LDA calculations performed in SIESTA 5.4.2 provide the effective electron mass, band gap and effective hole mass of the 11 crystals that contain cadmium collected here.

| crystal | electron mass (mₑ) | band gap (eV) | hole mass (mₑ) |
|---|---|---|---|
| CdS (P6_3mc) | 0.119 | 1.180 | 0.3 |
| Cd3Se2S (Cmc2_1) | 0.077 | 0.821 | 0.2 |
| Mg2CdHg2Te5 (I-4m2) | 0.063 | 0.639 | 0.2 |
| Mg3CdTe2SeS (Pmm2) | 0.175 | 1.507 | 0.6 |
| Al3InCd2O8 (R-3m) | 0.267 | 1.967 | 1.7 |
| CdHg3I8 (Pmm2) | 0.181 | 1.300 | 0.4 |
| Cd4SeS3 (Pm) | 0.103 | 1.007 | 0.3 |
| ZnCdHgTe3 (P3m1) | 0.034 | 0.373 | 0.1 |
| CdZnS2 (P-4m2) | 0.142 | 1.544 | 0.3 |
| Cd4Pb2SeS5 (P3m1) | 0.793 | 0.824 | 1.1 |
| ZnAl3GaCdO8 (R3m) | 0.310 | 3.044 | 1.0 |

Among these crystals, ZnAl3GaCdO8 has the largest band gap (3.044 eV) and ZnCdHgTe3 the smallest band gap (0.373 eV). A larger effective hole mass is, for most entries, accompanied by a larger band gap.

Cd4Pb2SeS5 and CdZnS2 run counter to this tendency. With 1.1 mₑ, Cd4Pb2SeS5 has a larger effective hole mass than CdZnS2 with 0.3 mₑ, but a smaller band gap: 0.824 eV compared with 1.544 eV. For the crystals that contain mercury, 3 in number, the band gap averages 0.771 eV. The others average 1.487 eV.